Using SIESTA at the WC level, we obtain the net spin moments per atom for 13 crystals that contain rhodium. The table below summarizes them. All structures enter these calculations after a prior relaxation with PBEsol. The column of mean atomic masses follows from the formulas and owes nothing to the calculations.

| crystal | structure | mean atomic mass (u) | net moment per atom (μB) |
|---|---|---|---|
| Co3Rh | P-6m2 | 69.93 | 1.385 |
| MnRhGe | P-62m | 76.83 | 1.304 |
| TiMnRh2 | Heusler | 77.16 | 1.198 |
| CoRh | WC type | 80.92 | 1.183 |
| MnRh2Sn | Heusler | 94.87 | 1.180 |
| MnRh2Ge | Heusler | 83.35 | 1.175 |
| CoRh | NiAs type | 80.92 | 1.115 |
| LuMnRh2 | Heusler | 108.93 | 1.103 |
| Co2NiRh3 | R32 | 80.88 | 1.048 |
| FeRhGe | P-62m | 77.13 | 0.972 |
| NiRh | WC type | 80.80 | 0.755 |
| Co2RhW | P4/mmm | 101.15 | 0.097 |
| Al6Co2Pt2RhRu | I4mm | 72.82 | 0.054 |

Across the table, the mean atomic mass and the net spin moment per atom vary without a recognizable pattern. For the net spin moment per atom, Co3Rh marks the upper end of the table at 1.385 μB, and Al6Co2Pt2RhRu marks the lower end at 0.054 μB.